This table covers 7 crystals that contain sulfur. For each it gives mean nearest-neighbour distance and formation energy, as calculated with MACE-MPA-0 using MACE.

| crystal | mean nearest-neighbour distance (Å) | formation energy (eV/atom) |
|---|---|---|
| BaHfS3 (P6_3/mmc) | 2.733 | −1.7942 |
| CaTe4S (Cmcm) | 2.704 | −0.3859 |
| ZnCd3SeS3 (Amm2) | 2.484 | −0.6708 |
| AgGaS2 (R3m) | 2.464 | −0.3514 |
| La2CoNiS6 (R-3) | 2.438 | −1.1520 |
| In2FeS4 (spinel) | 2.416 | −0.4531 |
| Sc2PbB2S7 (R32) | 2.039 | −0.8636 |

Sorting these crystals by mean nearest-neighbour distance gives no clear order in formation energy.